For 12 crystals that contain rubidium, the table gives effective hole mass, formation energy and band gap. The values come from PBEsol calculations run in Quantum ESPRESSO. Mean atomic masses come straight from the formulas, not from the calculations. Calculations of this kind do not show whether all of these crystals can be made, and some exist only on paper.

| crystal | hole mass (mₑ) | formation energy (eV/atom) | mean atomic mass (u) | band gap (eV) |
|---|---|---|---|---|
| Rb4CrS4 (P-43m) | 2.564 | −0.947 | 58.0 | 0.480 |
| Rb4CuIrC4 (P-3m1) | 0.589 | 0.242 | 64.6 | 0.674 |
| CsRbTiI3Br3 (C2) | 0.648 | −1.496 | 98.5 | 0.688 |
| RbGeI2Br (Cm) | 0.124 | −1.039 | 98.4 | 0.704 |
| Rb2FeO4 (Cmcm) | 2.272 | −1.473 | 41.5 | 0.842 |
| RbScSe2 (R-3m) | 0.364 | −1.608 | 72.1 | 1.259 |
| RbLiS2 (P3m1) | 1.407 | −0.764 | 39.1 | 1.350 |
| Rb3Sb2Cl9 (P321) | 0.805 | −1.437 | 58.5 | 2.251 |
| RbLaS2 (R-3m) | 0.744 | −1.919 | 72.1 | 2.504 |
| RbNa3Br4 (Pm-3m) | 1.030 | −1.661 | 59.3 | 3.660 |
| Rb3NaBr4 (Pm-3m) | 1.243 | −1.776 | 74.9 | 3.812 |
| RbK5Br6 (C2/m) | 1.261 | −1.862 | 63.4 | 4.327 |

The largest band gap in the table belongs to RbK5Br6, at 4.327 eV, and the smallest to Rb4CrS4, at 0.480 eV. As a rule, the entries with a higher formation energy are those with a smaller band gap. Compare RbLiS2 with CsRbTiI3Br3. RbLiS2 has the higher formation energy, −0.764 eV/atom against −1.496 eV/atom, and still its band gap of 1.350 eV is larger than the 0.688 eV of CsRbTiI3Br3. The mean band gap is 2.638 eV among the 5 crystals that contain bromine and 1.337 eV among the others.